The table lists the gap between filled and empty levels and maximum atomic spin moment of 8 point defects in crystals that contain silicon, calculated with HSE06+D3(BJ) in VASP. The crystal structures were relaxed with PBE before these calculations.

| crystal | crystal structure | defect | gap between filled and empty levels (eV) | max. spin moment of an atom (μB) |
|---|---|---|---|---|
| Si4GeSnN8 | Pm | Si vacancy (site 1 of 4), cell of 27 atoms | 0.93 | 0.63 |
| SiGeSn2O8 | Cmmm | Sn vacancy, cell of 23 atoms | 0.33 | 0.61 |
| Si3N4 | I-43d | Si vacancy, cell of 27 atoms | 1.45 | 0.52 |
| SiO2 | C2 | 25% Al | 0.19 | 0.35 |
| MgSiN2 | Pna2_1 | 25% B | 0.00 | 0.31 |
| Si2GeN4 | Cc | Sb-doped, cell of 28 atoms | 0.79 | 0.18 |
| SiC | zinc blende | B-doped, cell of 32 atoms | 0.00 | 0.15 |
| Si5GeN8 | I-4 | Al-doped, cell of 28 atoms | 0.00 | 0.07 |

The maximum atomic spin moment ranges from 0.07 μB for Al-doped Si5GeN8 to 0.63 μB for the Si vacancy in Si4GeSnN8. As a rule, the gap between filled and empty levels rises as the maximum atomic spin moment rises, although individual crystals deviate. The tendency does not hold for SiO2 with 25% Al and Sb-doped Si2GeN4. Although SiO2 with 25% Al has a larger maximum atomic spin moment (0.35 μB against 0.18 μB), its gap between filled and empty levels is smaller (0.19 eV against 0.79 eV).